For 18 crystals of three elements, the minimum optical phonon frequency and density were calculated with MACE-MPA-0 using MACE, and the results are given in the following table.

| crystal | min. optical phonon at Γ (cm⁻¹) | density (g/cm³) |
|---|---|---|
| Na6CO (P-6m2) | -91.8 | 1.826 |
| Li7InO4 (Pmmm) | -46.0 | 2.722 |
| Al3SbAs2 (I-4m2) | 76.8 | 3.862 |
| Rb2AgI3 (P-3m1) | 15.5 | 4.304 |
| Mg4Zn3O7 (R3m) | 66.9 | 4.867 |
| ScInO3 (C2/m) | 46.3 | 5.293 |
| In5As4N (R3m) | 28.9 | 5.516 |
| MgAgSb (half-Heusler) | 112.7 | 5.915 |
| YGaN2 (P4/mmm) | -250.9 | 6.042 |
| TaAlO4 (Pbcn) | 82.3 | 7.284 |
| TiAlCo6 (P4/mmm) | 133.7 | 7.677 |
| CoNi3B2 (Fmm2) | 125.3 | 8.115 |
| In2Ni3Pd (P-6m2) | 11.2 | 8.500 |
| HfSeO (half-Heusler) | 116.4 | 8.610 |
| NbRuN2 (I4_1/amd) | -121.0 | 9.052 |
| TiTaC2 (P4/mmm) | 191.7 | 9.834 |
| CuPtSn2 (P-3m1) | 87.8 | 10.152 |
| TaNbN2 (I4_1/amd) | -190.6 | 11.329 |

Of the crystals in the table, TaNbN2 had the highest density, at 11.329 g/cm³, and Na6CO the lowest, at 1.826 g/cm³. Across these crystals, the density varied without any evident pattern with respect to the minimum optical phonon frequency. For the 3 crystals in the table that contain tantalum, the density averaged 9.482 g/cm³. The remaining crystals averaged 6.164 g/cm³.

A negative number in this table denoted an imaginary phonon frequency. Its presence indicated that the crystal was not stable in the structure considered.